For 16 crystals of the Cu3Au type we tabulate the shear modulus and linear thermal expansion coefficient at 300 K. These are computed results, obtained with PET-OMAD-S using UPET.

| crystal | shear modulus (GPa) | linear thermal expansion at 300 K (×10⁻⁶/K) |
|---|---|---|
| SnPb3 | 9.07 | 30.94 |
| LaPb3 | 8.71 | 25.41 |
| CaPb3 | 15.19 | 23.92 |
| Ag3Pb | 17.92 | 23.75 |
| SrCa3 | 7.91 | 22.42 |
| LiCu3 | 41.52 | 17.96 |
| Ag3Pd | 41.17 | 16.66 |
| Ag3Rh | 35.30 | 14.85 |
| Pt3Pb | 46.85 | 14.21 |
| TiAl3 | 58.82 | 10.58 |
| Pd3Ir | 94.40 | 10.26 |
| ZrRh3 | 103.90 | 10.08 |
| AgIr3 | 113.66 | 9.42 |
| NbRh3 | 145.55 | 8.59 |
| HfRh3 | 108.72 | 8.58 |
| VIr3 | 213.12 | 7.21 |

As a general trend, a crystal with a larger linear thermal expansion coefficient at 300 K tends to have a lower shear modulus. The trend does not hold for SnPb3 and SrCa3. Although the linear thermal expansion coefficient at 300 K of SnPb3 is larger (30.94 ×10⁻⁶/K against 22.42 ×10⁻⁶/K), its shear modulus of 9.07 GPa is higher than the 7.91 GPa of SrCa3.